The entries in the table are the density and mean nearest-neighbour distance of 13 crystals that contain carbon, computed with PBEsol in GPAW. The mean atomic mass in the table is not a result of the calculations but follows directly from the chemical formula.

```
crystal      structure  density (g/cm³)  mean atomic mass (u)  mean nearest-neighbour distance (Å)
Si5C7             P3m1              3.3                    19                                 1.78
Si4SnC5            R3m              4.2                    29                                 1.90
Si5GeC2           Amm2              3.3                    30                                 2.05
TaV4WC6            P-6              9.1                    53                                 2.13
Hf2Si4Ge3C3       P3m1              5.8                    60                                 2.13
V2GeC         P6_3/mmc              6.7                    47                                 2.17
NbWCN             P3m1             12.0                    76                                 2.18
HfTaNbC3          Imm2             11.9                    81                                 2.23
Hf2TaC3           Immm             13.5                    96                                 2.26
TiFe2C         Heusler              7.5                    43                                 2.31
GeSn2C             R3m              6.1                    81                                 2.32
Sc3C2Cl          P-3m1              3.7                    32                                 2.33
SnC          rock salt              8.2                    65                                 2.37
```

Among the entries, 3 crystals contain tantalum. Their density averages 11.5 g/cm³, while the others average 6.1 g/cm³. The mean atomic mass and the density go roughly hand in hand: a higher mean atomic mass usually comes with a higher density.

An exception is found in GeSn2C and TaV4WC6, where the crystal with the higher mean atomic mass, GeSn2C (81 u against 53 u), has the lower density, 6.1 g/cm³ against 9.1 g/cm³. Why is GeSn2C less dense than TaV4WC6 when its atoms are heavier? The volume per atom of GeSn2C is 21.8 Å³, against 9.7 Å³ for TaV4WC6. Because density equals the mean atomic mass divided by the volume per atom, the extra room taken by each atom of GeSn2C accounts for its lower density.